Below are 15 crystals of four elements with their minimum direct gaps. The values come from LDA+U calculations run in GPAW. The structures come from an earlier relaxation with r2SCAN. Unlike the other columns, the mean atomic mass needs no calculation. The formula fixes it.

```
crystal             minimum direct gap (eV)  mean atomic mass (u)
CuBiSeO (P4/nmm)                        0.4                 91.87
TaPb2BiO6 (Pmm2)                        1.6                 90.03
Ba3Ta2ZnO9 (P-3m1)                      3.5                 65.55
CdCu2WO4 (I4mm)                         1.0                 60.92
NbVIr2O8 (Cmm2)                         0.4                 54.69
YTi2AuO6 (Pmn2_1)                       1.3                 47.76
AlInCu2O4 (P2/m)                        1.5                 41.61
TaNb2VO10 (Cm)                          1.3                 41.26
Li2NbBiO6 (Fm-3m)                       1.1                 41.18
YTi2AgO6 (Pmn2_1)                       1.4                 38.85
Li2TaNbO6 (Fm-3m)                       1.9                 38.37
Mg2ZnCdO4 (Pm)                          1.1                 36.30
YTi2CuO6 (Pmn2_1)                       1.4                 34.42
LiYTi2O6 (Pmn2_1)                       2.9                 28.76
Li2NbVO6 (Fm-3m)                        0.8                 25.37
```

Crystals that contain tantalum, 4 in all, average 2.1 eV in minimum direct gap, against 1.2 eV for the rest. No clear trend links the minimum direct gaps to the mean atomic masses in these data.